## Work function and density of states near the Fermi level calculated for films with (001) faces

The following table reports calculated work function and density of states near the Fermi level for 12 films with (001) faces, obtained with r2SCAN+rVV10 in VASP. The crystal structures used in these calculations had been relaxed beforehand with PBE.

| crystal | crystal structure | film | work function (eV) | DOS within 0.2 eV of the Fermi level (states/eV per atom) |
|---|---|---|---|---|
| RhRuO4(001) | P2_1/c | 5.1 Å | 5.539 | 0.4 |
| VPt2(001) | Immm | 8.4 Å | 5.275 | 1.2 |
| NiB(001) | Cmcm | 7.5 Å | 5.238 | 0.3 |
| NiSb2(001) | Pnnm | 11.7 Å | 4.758 | 0.5 |
| AlPt(001) | P2_13 | 9.8 Å | 4.596 | 0.3 |
| V2Cl(001) | C222 | 17.2 Å | 4.566 | 1.3 |
| NiCu4(001) | C2/m | 16.3 Å | 4.469 | 0.5 |
| CoWP(001) | Pnma | 10.1 Å | 4.444 | 0.6 |
| Fe4Co(001) | I4/mmm | 21.4 Å | 3.805 | 0.6 |
| Nb3Mo4(001) | C2/m | 14.2 Å | 3.697 | 0.7 |
| YS(001) | rock salt | 16.6 Å | 2.307 | 0.4 |
| Zr2TiN3(001) | I4/mmm | 6.8 Å | 2.058 | 0.4 |

Of all entries, the work function is largest for RhRuO4(001), at 5.539 eV, and smallest for Zr2TiN3(001), at 2.058 eV. We find no evident connection between the work function and the density of states near the Fermi level for this set of crystals.